So far I have finished 14 single layers that contain sulfur. The table shows their mean nearest-neighbour distance and band gap, all calculated with PBEsol in VASP 6.6.1.

```
crystal        mean nearest-neighbour distance (Å)  band gap (eV)
InBi3Te4SeS                                   2.90            0.7
In2Sb6Te5Se6S                                 2.80            0.5
Sn3Te2Se3S                                    2.72            0.0
Sn3Se5S                                       2.65            0.8
Ta2Sn2Se7S                                    2.57            0.0
TiTeS                                         2.52            0.0
ZrTiSe2S2                                     2.49            0.0
Al2GaIn3Se3S3                                 2.48            2.1
WMo3Se4S4                                     2.43            1.7
ReSeS                                         2.43            0.0
AlInS2                                        2.42            1.9
Ga6Se5S                                       2.41            2.2
PtWS4                                         2.36            0.0
WMoS6                                         2.24            0.0
```

The values of mean nearest-neighbour distance do not follow the band gap in any obvious way. Of the crystals in the table, InBi3Te4SeS has the largest mean nearest-neighbour distance (2.90 Å) and WMoS6 the smallest mean nearest-neighbour distance (2.24 Å).